# Table of maximum zone-centre phonon frequency without LO shift and density for crystals that contain tellurium

I ran LDA calculations in SIESTA for 10 crystals that contain tellurium, and the table collects the resulting maximum zone-centre phonon frequency without LO shift and density. Keep in mind that the average atomic mass is simply worked out from the formula and involves no calculation of the crystal.

| crystal | structure | mean atomic mass (u) | max. phonon at Γ, no LO shift (cm⁻¹) | density (g/cm³) |
|---|---|---|---|---|
| CdPbTe2 | R-3m | 143.7 | 119 | 8.1 |
| Te8Se | C2 | 122.2 | 164 | 6.5 |
| CdHgTeSe | Pmm2 | 129.9 | 187 | 6.9 |
| Cu3SbTe4 | I-42m | 102.8 | 204 | 6.3 |
| In2TeSe | R3m | 109.1 | 218 | 5.9 |
| PbAs2Te2S2 | R3m | 96.6 | 230 | 6.7 |
| NaLiTe2 | P6_3/mmc | 71.3 | 247 | 4.5 |
| WMoTe2Se2 | P-6m2 | 115.5 | 337 | 8.8 |
| CdCu2SiTe4 | I-42m | 97.2 | 360 | 6.0 |
| AlSiTe | R-3m | 60.9 | 486 | 3.8 |

The maximum zone-centre phonon frequency without LO shift and the mean atomic mass broadly run in opposite directions here. A higher maximum zone-centre phonon frequency without LO shift usually means a lower mean atomic mass, though not in every case. The trend does not hold everywhere. WMoTe2Se2 has a higher maximum zone-centre phonon frequency without LO shift than Cu3SbTe4 (337 cm⁻¹ vs. 204 cm⁻¹), and still its mean atomic mass (115.5 u) is higher than that of Cu3SbTe4 (102.8 u). Of all the entries, AlSiTe comes out with the highest maximum zone-centre phonon frequency without LO shift (486 cm⁻¹) and CdPbTe2 with the lowest (119 cm⁻¹).